# Band gap and effective hole mass of crystals that contain germanium from calculation

Calculations with VASP at the r2SCAN level yielded the band gap and effective hole mass reported below for 9 crystals that contain germanium. The geometries were taken from earlier relaxations performed with PBE.

| crystal | structure | band gap (eV) | hole mass (mₑ) |
|---|---|---|---|
| MgGeO3 | Cm | 0.547 | 4.149 |
| BaMoGeO6 | P312 | 1.994 | 2.721 |
| TiRuGe2O8 | Imm2 | 0.768 | 1.766 |
| Zr2TiGeO8 | P-4m2 | 1.678 | 1.319 |
| ZrGeO3 | Amm2 | 2.814 | 0.845 |
| MoGePbO6 | P312 | 0.963 | 0.655 |
| Si4GeC5 | Cm | 1.760 | 0.450 |
| Si4GeC5 | I-4m2 | 1.734 | 0.450 |
| Si2Ge3Sn | I-4m2 | 0.413 | 0.078 |

No systematic connection between the effective hole mass and the band gap is apparent in these data. The largest effective hole mass in the table is found for MgGeO3, at 4.149 mₑ, and the smallest for Si2Ge3Sn, at 0.078 mₑ.